This table covers 10 crystals that contain antimony. For each it gives Debye temperature, formation energy, minimum optical phonon frequency and longitudinal speed of sound, as calculated with PET-OMAD-S using UPET.

```
crystal             elastic Debye temperature (K)  formation energy (eV/atom)  min. optical phonon at Γ (cm⁻¹)  longitudinal speed of sound (km/s)
CaMg2SbN (P4/mmm)                           470.0                     -0.8440                               53                                6.05
Al3GaSb2As2 (R3m)                           295.9                     -0.2154                               43                                4.70
Y4Sb2AsP (P2/m)                             306.0                     -1.4050                               73                                4.76
YSc3Sb4 (R-3m)                              282.6                     -1.0420                               71                                4.46
In7Au4Sb (Amm2)                             128.3                     -0.2119                               25                                2.93
AlGa4In3Sb8 (Pm)                            212.2                     -0.0855                               25                                3.68
Al4GaIn2Sb7 (Imm2)                          239.2                     -0.0992                               34                                4.05
Na3Sb (P6_3/mmc)                            232.0                     -0.4318                               46                                3.65
GaInSb2 (R-3m)                              174.2                      0.0209                               62                                3.29
Al6GaBSb8 (P-42m)                           276.5                     -0.0111                               52                                4.51
```

GaInSb2 has the highest formation energy in the table, 0.0209 eV/atom. Y4Sb2AsP has the lowest formation energy, -1.4050 eV/atom. The formation energy and the Debye temperature tend to run opposite. A higher formation energy usually comes with a lower Debye temperature. Not every pair fits. For Al6GaBSb8 the formation energy is -0.0111 eV/atom, for In7Au4Sb it is -0.2119 eV/atom, so Al6GaBSb8 has the higher formation energy. Its Debye temperature, 276.5 K, is still higher than that of In7Au4Sb, 128.3 K. The table can be split by whether the crystals contain gallium. The 5 that do have a mean formation energy of -0.0781 eV/atom. The others have a mean of -0.7869 eV/atom.